**Crystals that contain barium: product of resistivity and mean free path and electron mean free path at 300 K**

This table shows the product of resistivity and mean free path and electron mean free path at 300 K of 10 crystals that contain barium. None of the values is measured: all were calculated in the unnamed code with PBEsol.

```
crystal                    resistivity × mean free path (×10⁻¹⁶ Ω m²)  electron mean free path at 300 K (nm)
BaMgGa (P4/nmm)                                                19.715                                   3.06
BaCuSn3 (I4mm)                                                 22.120                                  13.17
BaTaO3 (cubic perovskite)                                      14.939                                  17.16
BaRh2As2 (I4/mmm)                                              14.394                                   4.47
BaIn2 (Imma)                                                   50.203                                  14.13
BaZn (CsCl type)                                               12.935                                   5.58
BaAu5 (P6/mmm)                                                 14.363                                   6.90
BaScO3 (cubic perovskite)                                      12.682                                   2.88
BaRu2P2 (I4/mmm)                                               22.895                                  12.32
BaMgAl3 (I-4m2)                                                21.702                                  10.71
```

Among the crystals in the table, BaTaO3 has the longest electron mean free path at 300 K (17.16 nm), and BaScO3 has the shortest electron mean free path at 300 K (2.88 nm). Crystals with a larger product of resistivity and mean free path tend to have a longer electron mean free path at 300 K as well. We should not read too much into this tendency. For BaMgGa the product of resistivity and mean free path is 19.715 ×10⁻¹⁶ Ω m² and for BaAu5 it is 14.363 ×10⁻¹⁶ Ω m², so BaMgGa has the larger product of resistivity and mean free path. Its electron mean free path at 300 K, however, is shorter, at 3.06 nm against 6.90 nm.